# Results for cadmium vacancies: maximum shift of a host atom and outward shift of the neighbours

The table lists the maximum shift of a host atom and outward shift of the neighbours of 21 cadmium vacancies, calculated with Stillinger-Weber in LAMMPS.

| crystal | crystal structure | defect | max. shift of a host atom (Å) | mean outward shift of neighbours (Å) |
|---|---|---|---|---|
| CdHg2Te3 | P3m1 | Cd vacancy, cell of 23 atoms | 0.69 | −0.567 |
| Cd2HgTe3 | I-4m2 | Cd vacancy, cell of 29 atoms | 0.60 | −0.574 |
| Zn3Cd2HgTe6 | P3m1 | Cd vacancy (site 2 of 2), cell of 35 atoms | 0.56 | −0.538 |
| Zn2CdSe3 | P6_3mc | Cd vacancy, cell of 47 atoms | 0.55 | −0.473 |
| Zn3Cd4SeS6 | R3m | Cd vacancy (site 2 of 4), cell of 41 atoms | 0.49 | −0.459 |
| Cd2SeS | P3m1 | Cd vacancy (site 3 of 6), cell of 35 atoms | 0.46 | −0.342 |
| ZnCdSe2 | R3m | Cd vacancy, cell of 27 atoms | 0.45 | −0.282 |
| Cd2HgTeS2 | P3m1 | Cd vacancy (next to 1 S and 3 Te), cell of 23 atoms | 0.41 | −0.280 |
| Zn2Cd2TeS3 | Pmm2 | Cd vacancy (next to 2 S and 2 Te), cell of 31 atoms | 0.37 | −0.132 |
| ZnCd5Se2S4 | Cm | Cd vacancy (site 2 of 5), cell of 23 atoms | 0.36 | −0.125 |
| Cd6SeS5 | Cm | Cd vacancy (site 4 of 6), cell of 23 atoms | 0.35 | −0.140 |
| Cd6TeSe2S3 | Cm | Cd vacancy (site 5 of 6), cell of 35 atoms | 0.11 | 0.082 |
| Zn2Cd2SeS3 | R3m | Cd vacancy (site 1 of 2), cell of 31 atoms | 0.05 | −0.023 |
| Zn2Cd2TeSe3 | P3m1 | Cd vacancy (next to 4 Se), cell of 31 atoms | 0.04 | −0.029 |
| Cd3Se2S | I-4m2 | Cd vacancy (next to 4 Se), cell of 29 atoms | 0.03 | −0.030 |
| Cd7Se2S5 | R3m | Cd vacancy (site 4 of 7), cell of 41 atoms | 0.03 | 0.024 |
| Zn2Cd3TeS4 | I-4m2 | Cd vacancy (next to 4 S), cell of 29 atoms | 0.03 | 0.025 |
| Cd4Hg2SeS5 | P3m1 | Cd vacancy (site 4 of 4), cell of 35 atoms | 0.02 | 0.014 |
| ZnCdTeSe | R3m | Cd vacancy, cell of 27 atoms | 0.01 | 0.006 |
| Cd3Hg2S5 | R3m | Cd vacancy (site 3 of 3), cell of 29 atoms | 0.01 | 0.003 |
| CdS | zinc blende | Cd vacancy, cell of 31 atoms | 0.00 | −0.001 |

As a tendency, the maximum shift of a host atom was smaller for crystals with a larger outward shift of the neighbours. One exception was the Cd vacancy in Cd6TeSe2S3: its outward shift of the neighbours was larger than that of the Cd vacancy in CdS (0.082 Å against −0.001 Å), yet its maximum shift of a host atom was larger (0.11 Å against 0.00 Å). The 14 crystals that contain sulfur had a mean outward shift of the neighbours of −0.099 Å, the others one of −0.351 Å.